This page collects 9 crystals of space group C2/m together with their density and volume per atom, which we calculated with MACE-MPA-0 using MACE.

| crystal | density (g/cm³) | volume per atom (Å³) |
|---|---|---|
| TiTa3C4 | 12.14 | 10.9 |
| WMo5 | 11.68 | 15.7 |
| TaAl | 10.28 | 16.8 |
| ZrGa6W | 8.92 | 16.1 |
| FeNi3 | 8.61 | 11.2 |
| CoGe | 8.26 | 13.2 |
| Ge2SnSe3 | 5.72 | 24.2 |
| YSc3In2P5N | 4.51 | 19.1 |
| Ca4TeCI2 | 3.83 | 30.0 |

Sorting the table by volume per atom shows the density mostly falling, so crystals with a larger volume per atom usually have a lower density. TaAl and CoGe break the pattern: TaAl has the larger volume per atom of the two (16.8 Å³ versus 13.2 Å³), and still its density (10.28 g/cm³) is higher than that of CoGe (8.26 g/cm³). Although TaAl has the larger volume per atom, it is the denser of the two because its atoms are heavier on average, with a mean atomic mass of 104.0 u against 65.8 u for CoGe. Since density is the mean atomic mass divided by the volume per atom, this is enough to explain the difference. A further exception is found in WMo5 and FeNi3, where WMo5 has the larger volume per atom of the two (15.7 Å³ versus 11.2 Å³) while its density (11.68 g/cm³) is higher than that of FeNi3 (8.61 g/cm³). Because density is the mean atomic mass over the volume per atom, the heavier atoms of WMo5 (110.6 u on average, against 58.0 u for FeNi3) account for its higher density, even though each of its atoms has more room than in FeNi3. Of all the crystals in the table, TiTa3C4 has the highest density at 12.14 g/cm³, while Ca4TeCI2 has the lowest at 3.83 g/cm³.